### Calculated band gaps of crystals of space group C222

Calculated values of the band gaps are presented for 8 crystals of space group C222. The calculations were carried out with GPAW 26.7.0 at the PW91 level. The calculations employ structures relaxed in advance with PBEsol. The mean atomic mass requires no calculation, as it is fixed by the chemical formula.

\begin{tabular}{lrr}
\hline
crystal & mean atomic mass (u) & band gap (eV) \\
\hline
GeC2O6 & 21.41 & 4.3 \\
TiSi3O8 & 21.68 & 3.1 \\
Si2GeO6 & 24.98 & 4.7 \\
Zr3TiO8 & 37.46 & 3.0 \\
HfTiV2O8 & 38.02 & 0.0 \\
NbW2Si6 & 69.90 & 0.0 \\
W2MoSi6 & 70.24 & 0.0 \\
Sc2NbVGa4Sb4 & 83.31 & 0.0 \\
\hline
\end{tabular}

The band gap and the mean atomic mass broadly move in opposite directions: where the former is larger, the latter is usually lower. Comparing Si2GeO6 with GeC2O6 illustrates a departure from the trend. With a band gap of 4.7 eV against 4.3 eV, Si2GeO6 might be expected to follow the pattern, yet its mean atomic mass of 24.98 u is higher than the 21.41 u found for GeC2O6. The 5 crystals that contain oxygen have a mean band gap of 3.0 eV, compared with 0.0 eV for the remainder.